**Transverse speed of sound, lattice parameter a and elastic constant C33 of crystals of space group P3m1 that contain arsenic**

For 14 crystals of space group P3m1 that contain arsenic, the transverse speed of sound, lattice parameter a and elastic constant C33 were calculated with r2SCAN using GPAW 26.7.0. The results are collected in the following table. No calculation is involved in the mean atomic mass, which is fixed by the chemical formula.

```
crystal,transverse speed of sound (km/s),a (Å),mean atomic mass (u),C33 (GPa)
Ga3InSb3As,2.35,4.3125,96,121
In2AsP,2.47,4.2345,84,128
AlInSbAs,2.49,4.3251,85,120
Al2BiAs,2.51,4.2396,84,125
AlIn2As3,2.58,4.2138,80,125
AlInAs2,2.72,4.1501,73,140
Ga3SbAs2,2.74,4.1245,80,135
AlGaInAs3,2.81,4.1151,73,138
Ga5InAs6,2.84,4.0641,76,147
AlGa2SbAs2,2.91,4.1335,73,139
AlInAsP,2.98,4.0828,62,152
Al2SbAs,3.02,4.1802,63,139
Ga5BAs6,3.08,3.9239,67,176
Ga3InAsP3,3.18,3.9690,61,175
```

Among the entries, Ga5BAs6 has the highest elastic constant C33, at 176 GPa, and AlInSbAs has the lowest elastic constant C33, at 120 GPa. The data suggest an inverse link between elastic constant C33 and lattice parameter a, in the sense that a smaller lattice parameter a is mostly found together with a higher elastic constant C33. The trend does not hold for all pairs. The elastic constant C33 of AlInAs2 is higher than that of AlGaInAs3 (140 GPa against 138 GPa), but its lattice parameter a is larger (4.1501 Å against 4.1151 Å).

Not all of these crystals need exist in practice. Calculations of this kind cannot show whether they can be made, and some exist only on paper.